Below you will find 11 crystals of space group P4/mmm. Their Young's modulus, volume per atom, elastic constant C11 and Debye temperature were calculated with r2SCAN, and the unnamed code was the program used.

<table>
<tr><th>crystal</th><th>Young's modulus (GPa)</th><th>volume per atom (Å³)</th><th>C11 (GPa)</th><th>elastic Debye temperature (K)</th></tr>
<tr><td>SrCaTe2</td><td>59.40</td><td>35.2</td><td>68</td><td>232</td></tr>
<tr><td>SrCaS2</td><td>93.79</td><td>25.5</td><td>105</td><td>392</td></tr>
<tr><td>ZrAl6W</td><td>240.91</td><td>16.0</td><td>227</td><td>550</td></tr>
<tr><td>NbIr</td><td>291.62</td><td>15.8</td><td>453</td><td>361</td></tr>
<tr><td>TiTaRu2</td><td>243.84</td><td>15.0</td><td>373</td><td>375</td></tr>
<tr><td>TaWSi2Ge2</td><td>378.12</td><td>14.7</td><td>331</td><td>520</td></tr>
<tr><td>NbIrRu2</td><td>407.88</td><td>14.6</td><td>443</td><td>461</td></tr>
<tr><td>NiAgRu2</td><td>214.01</td><td>13.6</td><td>330</td><td>373</td></tr>
<tr><td>Rb2TaNbO6</td><td>325.82</td><td>13.2</td><td>417</td><td>616</td></tr>
<tr><td>Al2NiRu</td><td>286.76</td><td>12.6</td><td>315</td><td>572</td></tr>
<tr><td>HfTiN2</td><td>450.84</td><td>10.7</td><td>517</td><td>644</td></tr>
</table>

- Among these crystals, SrCaTe2 has the largest volume per atom (35.2 Å³). The smallest value, 10.7 Å³, is found for HfTiN2.
- Next, compare Debye temperature and volume per atom. In this table, a higher Debye temperature usually goes along with a smaller volume per atom.
- Not every pair follows it. Compare ZrAl6W and NiAgRu2: the Debye temperature of ZrAl6W is 550 K, that of NiAgRu2 is 373 K, but for the volume per atom we find 16.0 Å³ for ZrAl6W and 13.6 Å³ for NiAgRu2, so the volume per atom of ZrAl6W is larger.